## Crystals of two elements: calculated mean nearest-neighbour distance and elastic constant C33

For 13 crystals of two elements, the mean nearest-neighbour distance and elastic constant C33 were calculated with MACE-MPA-0+D3(BJ) using MACE, and the values are given below.

```
crystal	structure	mean nearest-neighbour distance (Å)	C33 (GPa)
CdTe	wurtzite	2.8350	65
InSb	wurtzite	2.8216	82
SnS2	CdI2 type	2.5748	38
WSe2	R3m	2.5391	83
ZnSe	wurtzite	2.4597	128
GaP	wurtzite	2.3614	196
GeS2	P4_2/nmc	2.2510	10
Lu2O3	R-3c	2.1685	225
TiO2	rutile	1.9527	440
GaN	wurtzite	1.9475	358
AlO	I4/mmm	1.9137	179
AlN	wurtzite	1.8896	237
SiO2	R32	1.6263	227
```

A tendency is seen for the elastic constant C33 to fall as the mean nearest-neighbour distance rises: a larger mean nearest-neighbour distance mostly goes with a lower elastic constant C33. Against the trend, a larger mean nearest-neighbour distance is found for InSb than for GeS2 (2.8216 Å and 2.2510 Å), whereas the elastic constant C33 of InSb is higher: 82 GPa, compared with 10 GPa. For GaN and AlO, the mean nearest-neighbour distances of 1.9475 Å and 1.9137 Å are close, whereas the elastic constants C33, 358 GPa and 179 GPa, are not. Of all entries, CdTe has the largest mean nearest-neighbour distance, at 2.8350 Å, while SiO2 has the smallest, at 1.6263 Å.